### Worked example with crystals that contain sulfur and their band gap, Young's modulus and Poisson's ratio

We calculated the band gap, Young's modulus and Poisson's ratio for 15 crystals that contain sulfur and collected the results in the table below. The method was PBEsol, and the program was Quantum ESPRESSO.

```
crystal,structure,band gap (eV),Young's modulus (GPa),Poisson's ratio
NaLi3S2,Pn-3m,3.35,52,0.27
ZnBeS2,I-42d,2.97,122,0.27
Ca4SO3,Pm-3m,2.76,154,0.21
CaMgS2,P4/mmm,2.14,112,0.23
Na4ZnCdS4,I222,1.99,32,0.33
Ba2SeS,P4/mmm,1.90,61,0.26
MgPbS2,Pmmn,1.05,84,0.28
CuInS2,R-3m,0.96,36,0.41
ZnCd2HgS4,P-4m2,0.63,54,0.36
PdPtS2,I4_122,0.00,74,0.41
Y3ScS4,Pm-3m,0.00,128,0.30
Hg4SeS3,P-43m,0.00,41,0.38
Hf2SiGeS2,P-4m2,0.00,235,0.22
Hg4TeS3,P-43m,0.00,37,0.39
NbS,WC type,0.00,276,0.27
```

As a rule, a higher Poisson's ratio went along with a lower Young's modulus in this table. The rule was a tendency, and it had exceptions. The trend did not hold for every pair. Y3ScS4 had the higher Poisson's ratio (0.30 against 0.26), yet its Young's modulus (128 GPa) was higher than that of Ba2SeS (61 GPa). Likewise, PdPtS2 had a higher Poisson's ratio than Na4ZnCdS4 (0.41 versus 0.33). Its Young's modulus, however, was higher: we obtained 74 GPa for PdPtS2 and 32 GPa for Na4ZnCdS4. The 3 crystals that contain mercury had a mean Young's modulus of 44 GPa. For the other crystals the mean was 114 GPa.